The table below lists distance to the site's neighbours and change in volume per atom for 9 point defects in crystals that contain sulfur. All values were calculated with r2SCAN in the unnamed plane-wave code.

```json
[
  {"crystal": "HgS", "crystal structure": "zinc blende", "defect": "12.5% Cl", "mean distance to neighbours (Å)": 2.8755, "change in volume (%)": 3.8},
  {"crystal": "CdCuAgSiS4", "crystal structure": "I-4", "defect": "Cl-doped, cell of 32 atoms", "mean distance to neighbours (Å)": 2.8433, "change in volume (%)": 2.5},
  {"crystal": "Mg3Zn2S5", "crystal structure": "I4/mmm", "defect": "16.7% Ag", "mean distance to neighbours (Å)": 2.6118, "change in volume (%)": 0.4},
  {"crystal": "Cd3Hg2SeS4", "crystal structure": "R3m", "defect": "25% In", "mean distance to neighbours (Å)": 2.5816, "change in volume (%)": 1.4},
  {"crystal": "InAg2BiS4", "crystal structure": "Pmn2_1", "defect": "Hg-doped, cell of 32 atoms", "mean distance to neighbours (Å)": 2.5744, "change in volume (%)": 1.1},
  {"crystal": "GaCuS2", "crystal structure": "Pmn2_1", "defect": "12.5% Ge", "mean distance to neighbours (Å)": 2.5526, "change in volume (%)": 1.7},
  {"crystal": "CuSbS2", "crystal structure": "Pnma", "defect": "12.5% Ti", "mean distance to neighbours (Å)": 2.4274, "change in volume (%)": 0.2},
  {"crystal": "Ga2S3", "crystal structure": "Cc", "defect": "Ge-doped, cell of 30 atoms", "mean distance to neighbours (Å)": 2.3977, "change in volume (%)": 1.3},
  {"crystal": "In2CS", "crystal structure": "P3m1", "defect": "Si-doped, +1% biaxial strain in the (0001) plane, cell of 36 atoms", "mean distance to neighbours (Å)": 1.7915, "change in volume (%)": -0.4}
]
```

The change in volume per atom of HgS with 12.5% Cl is the largest in the set (3.8 %). The change in volume per atom of Si-doped In2CS is the smallest (−0.4 %). The trend is positive. Crystals whose distance to the site's neighbours is larger usually show a larger change in volume per atom. The trend fails for Mg3Zn2S5 with 16.7% Ag and GaCuS2 with 12.5% Ge. Of the two, Mg3Zn2S5 with 16.7% Ag has the larger distance to the site's neighbours, at 2.6118 Å against 2.5526 Å. Yet its change in volume per atom of 0.4 % is smaller than the 1.7 % of GaCuS2 with 12.5% Ge.